Crystals that contain gold, density of states near the Fermi level and formation energy

The table below holds the density of states near the Fermi level and formation energy for 12 crystals that contain gold. All values are computed with LDA in GPAW 26.7.0.

```
crystal	DOS within 0.2 eV of the Fermi level (states/eV per atom)	formation energy (eV/atom)
InAuSe2 (P3m1)	0.19	-0.198
Ga3Au2Ir2Si3 (Pm)	0.24	-0.256
BaAuAs (P-6m2)	0.26	-0.950
Au2SnPbO4 (P-3m1)	0.33	-0.827
AuSn2 (I4/mmm)	0.34	-0.089
AlAuPbAs2 (Pmmm)	0.35	0.204
In2Au2PdSb (P-4m2)	0.36	-0.115
Ag2AuSn3 (Cmmm)	0.38	0.033
Au2PdSn2Sb (P-4m2)	0.40	-0.067
Ag2AuSb3 (Amm2)	0.44	0.158
Ag2AuPd3 (Amm2)	0.48	-0.043
NiAu (P6/mmm)	1.03	0.247
```

Crystals with a higher density of states near the Fermi level mostly have a higher formation energy as well. Au2PdSn2Sb has a higher density of states near the Fermi level than AlAuPbAs2 (0.40 states/eV per atom against 0.35 states/eV per atom), yet its formation energy is lower (-0.067 eV/atom against 0.204 eV/atom).